For 10 films that contain selenium, the ionisation energy, electron affinity and band gap given in the table were obtained from PBE calculations performed with GPAW.

| crystal | crystal structure | film | ionisation energy (eV) | electron affinity (eV) | band gap (eV) |
|---|---|---|---|---|---|
| SnSe2(001) | Fd-3m | 11.1 Å | 5.659 | 5.4 | 0.261 |
| Pb3TeSe2(100) | Immm | 8.9 Å | 4.599 | 3.8 | 0.801 |
| In2CdSe4(101) | I-42m | 15.9 Å | 5.753 | 4.9 | 0.852 |
| Ge5Te3SeS(010) | Cm | 4.1 Å | 4.858 | 4.0 | 0.887 |
| Pb3SeS2(100) | C2/m | 12.9 Å | 4.601 | 3.6 | 1.002 |
| InCuSe2(110) | I-42d | 4.1 Å | 5.264 | 4.1 | 1.181 |
| MgSe(110) | rock salt | 11.7 Å | 5.021 | 3.8 | 1.196 |
| ZnHgSe2(11-20) | P3m1 | 8.5 Å | 5.665 | 4.4 | 1.223 |
| Cd3Te2Se(11-20) | P3m1 | 6.9 Å | 5.408 | 4.0 | 1.413 |
| Si5Se2S8(110) | – | 10 Å, Se at the surface | 6.325 | 4.2 | 2.111 |

The ionisation energy and the electron affinity tend to increase together, so that crystals whose ionisation energy is higher mostly show a larger electron affinity. This trend does not hold for every pair, however. Of Si5Se2S8(110) and SnSe2(001), Si5Se2S8(110) has the higher ionisation energy (6.325 eV against 5.659 eV), yet its electron affinity (4.2 eV) is smaller than that of SnSe2(001) (5.4 eV).